For 11 crystals of space group P4/mmm, the density of states near the Fermi level and c-axis product of resistivity and mean free path below were calculated with r2SCAN in the unnamed plane-wave code. The mean atomic mass is not a calculated result. It follows from the formula.

| crystal | DOS within 0.2 eV of the Fermi level (states/eV per atom) | mean atomic mass (u) | c-axis product of resistivity and mean free path (×10⁻¹⁶ Ω m²) |
|---|---|---|---|
| Pt3Rh | 1.8 | 172.04 | 4.56 |
| Ta3W | 1.0 | 181.67 | 6.34 |
| TaNb2Mo3 | 0.6 | 109.10 | 7.90 |
| NbAlRh2 | 0.5 | 81.43 | 8.64 |
| InCuAu2 | 0.3 | 143.08 | 8.68 |
| TiNb2Al | 1.0 | 65.17 | 10.18 |
| TiAg3 | 0.8 | 92.87 | 12.96 |
| Zr2TiAl | 1.0 | 64.32 | 13.95 |
| Sc2ZnGa | 0.6 | 56.25 | 14.61 |
| MgZr2Ti | 0.9 | 63.66 | 19.62 |
| Ru3MoSi2 | 0.4 | 75.89 | 33.83 |

Crystals with a larger c-axis product of resistivity and mean free path mostly have a lower mean atomic mass. The tendency does not hold for Ru3MoSi2 against Zr2TiAl. With a c-axis product of resistivity and mean free path of 33.83 ×10⁻¹⁶ Ω m² against 13.95 ×10⁻¹⁶ Ω m², Ru3MoSi2 still has a mean atomic mass of 75.89 u, which is higher than the 64.32 u of Zr2TiAl. A near-equal c-axis product of resistivity and mean free path (8.64 ×10⁻¹⁶ Ω m² against 8.68 ×10⁻¹⁶ Ω m²) does not give NbAlRh2 and InCuAu2 a similar mean atomic mass. It is 81.43 u for NbAlRh2 and 143.08 u for InCuAu2. At 33.83 ×10⁻¹⁶ Ω m², the c-axis product of resistivity and mean free path of Ru3MoSi2 is the largest. At 4.56 ×10⁻¹⁶ Ω m², that of Pt3Rh is the smallest.